The table below lists the ionisation energy and minimum direct gap of 10 films that contain silicon, all calculated with HSE06 in VASP 6.6.1. A relaxation with PBE preceded these calculations and provided the crystal structures.

\begin{tabular}{lrrrr}
\hline
crystal & crystal structure & film & ionisation energy (eV) & minimum direct gap (eV) \\
\hline
Si2GeSn(11-20) & P3m1 & 8.2 Å, H-capped & 5.14 & 2.4 \\
SiS2(110) & I-42d & 9.5 Å & 7.50 & 3.5 \\
Si3GeSn2(100) & Imm2 & 6.2 Å, H-capped & 4.97 & 1.6 \\
HfSiO4(110) & F-43m & 5.9 Å & 8.90 & 6.1 \\
SiSnC2(11-20) & P6\_3mc & 8.4 Å & 5.16 & 1.1 \\
SiSn(100) & Pmm2 & 14.9 Å, H-capped & 4.82 & 1.3 \\
HfSiTe4(110) & Cmc2\_1 & 11.4 Å & 5.07 & 1.0 \\
SiGe(110) & zinc blende & 15.8 Å, H-capped & 4.83 & 1.5 \\
Si2N2O(010) & Cmc2\_1 & 11.1 Å & 7.53 & 4.6 \\
Si2Sn(100) & C2/m & 6.2 Å, H-capped & 5.25 & 1.8 \\
\hline
\end{tabular}

- If we order the crystals by minimum direct gap, the ionisation energy mostly increases along the list as well.
- Not every pair follows this. Although Si3GeSn2(100) has a larger minimum direct gap than SiSnC2(11-20) (1.6 eV against 1.1 eV), its ionisation energy is lower (4.97 eV against 5.16 eV).
- A mean ionisation energy of 5.07 eV is found for the 5 crystals that contain tin, and one of 6.77 eV for the rest.